Each row of the table is one of 13 crystals that contain selenium, and the columns give the band gap, volume per atom and density. These values were obtained by calculation with PBE+D3 in CP2K 2026.2.

| crystal | band gap (eV) | volume per atom (Å³) | density (g/cm³) |
|---|---|---|---|
| Cd4Hg2Se5S (P3m1) | 0.000 | 28.62 | 6.2 |
| Si2GeSnSe8 (Pmmm) | 0.000 | 24.07 | 5.1 |
| Ag2PSe (R-3m) | 0.000 | 18.79 | 7.2 |
| HgSe (wurtzite) | 0.000 | 29.67 | 7.8 |
| KInSeO (Pmm2) | 0.000 | 26.25 | 3.9 |
| GeSn3Se8 (P2/m) | 0.155 | 26.01 | 5.6 |
| AlInCu2Se4 (I-4) | 0.188 | 23.17 | 5.2 |
| InSe (R3m) | 0.213 | 30.18 | 5.3 |
| Zn2Hg2SeS3 (P3m1) | 0.246 | 23.52 | 6.2 |
| Bi4TeSe5 (C2/m) | 0.280 | 29.98 | 7.5 |
| Zn4Te2SeS (Amm2) | 0.875 | 24.85 | 5.2 |
| Zn6Te2Se3S (C2) | 1.136 | 24.18 | 5.2 |
| MgZnSe2 (Cmmm) | 1.705 | 25.91 | 4.0 |

The 4 crystals that contain zinc have a mean band gap of 0.990 eV. For the others the mean is 0.093 eV. Knowing the band gap of a crystal in this table tells you little about its density.